Mean nearest-neighbour distance and density computed for crystals of space group P3m1 that contain sulfur

For 11 crystals of space group P3m1 that contain sulfur, mean nearest-neighbour distance and density were calculated with PBE using Quantum ESPRESSO 7.5. The results are given below.

```
crystal     mean nearest-neighbour distance (Å)  density (g/cm³)
Zn3Se2S                                    2.41             4.78
MgZn5Se3S3                                 2.41             4.25
Be3CdS4                                    2.15             3.27
Na2Li2SeS3                                 2.51             2.38
Cd6TeSe2S3                                 2.62             5.05
Cd2SeS                                     2.60             4.98
Hg3SeS2                                    2.61             7.31
ZnCd2SeS2                                  2.48             4.75
NaLiSeS                                    2.57             2.74
MgHg5Se3S3                                 2.60             6.68
MgCd5Se3S3                                 2.58             4.64
```

- The data show a tendency for a larger mean nearest-neighbour distance to go with a higher density.
- Compare NaLiSeS (mean nearest-neighbour distance 2.57 Å, density 2.74 g/cm³) with Zn3Se2S (mean nearest-neighbour distance 2.41 Å, density 4.78 g/cm³). Here the crystal with the larger mean nearest-neighbour distance has the lower density.
- For MgZn5Se3S3 4.25 g/cm³, MgCd5Se3S3 4.64 g/cm³, MgHg5Se3S3 6.68 g/cm³, which differ only in one element taken from successive periods of the same group, each step down the group raises the density.